The table lists the change in volume per atom, substitution energy and distance to the site's neighbours of 6 point defects in crystals that contain oxygen, calculated with PET-OMAD-S in UPET.

| crystal | crystal structure | defect | change in volume (%) | substitution energy (eV) | mean distance to neighbours (Å) |
|---|---|---|---|---|---|
| La2Zn2SbAsO2 | P4mm | Al-doped, cell of 32 atoms | 1.0 | 0.2 | 2.806 |
| BaTaO3 | cubic perovskite | Lu-doped, cell of 40 atoms | -0.1 | 2.8 | 2.802 |
| SrNb3O6 | R3m | Y-doped, cell of 70 atoms | -0.4 | -0.4 | 2.607 |
| ScTaPb2O6 | Pmm2 | Sn-doped, cell of 40 atoms | 0.0 | 0.1 | 2.551 |
| ScAlCO | R-3m | N-doped, cell of 32 atoms | -0.7 | -2.4 | 1.973 |
| HfSiSn2O8 | Cmm2 | Ge-doped, cell of 48 atoms | -1.4 | 0.4 | 1.946 |

The change in volume per atom ranges from -1.4 % for Ge-doped HfSiSn2O8 to 1.0 % for Al-doped La2Zn2SbAsO2. The data show a general trend of distance to the site's neighbours rising with change in volume per atom. Sn-doped ScTaPb2O6 deviates from this trend: its change in volume per atom (0.0 %) exceeds that of Lu-doped BaTaO3 (-0.1 %), yet its distance to the site's neighbours (2.551 Å) is smaller than that of Lu-doped BaTaO3 (2.802 Å).

Defect energies are computed for neutral defects, using the pure elements as the reference for exchanged atoms.